**Table of effective electron mass and band gap for crystals of four elements**

This update covers 10 crystals of four elements, with the effective electron mass and band gap of each calculated with RPBE in VASP. The crystal structures were relaxed beforehand with PBEsol.

```
crystal     structure  electron mass (mₑ)  band gap (eV)
CsAlSiO4           P1               0.449           4.31
MgZnGeO4         Imma               0.312           2.01
Ba3Ti2SnO9     P4/mmm               0.647           1.85
NaTiCuN2        P-4m2               0.931           1.17
CsTiCuN2        P-4m2               0.583           0.63
Mg2SiGeO6          Cc               0.455           3.78
TaNbAl2O8          Cm               1.504           3.68
Si2GeSnO8          Pm               0.326           2.40
YSc2Ga2N5        R-3m               0.409           1.00
YSc2Al2N5        R-3m               0.308           0.46
```

The band gap ranges from 0.46 eV for YSc2Al2N5 up to 4.31 eV for CsAlSiO4. Across these crystals, the effective electron mass does not follow the band gap in any obvious direction. Splitting the table, we find a mean band gap of 3.00 eV for the 6 crystals that contain oxygen and 0.81 eV for the others.

Keep in mind that RPBE usually gives band gaps below the measured values. As a caveat, this kind of calculation does not show which of these crystals can be made, and some exist only on paper.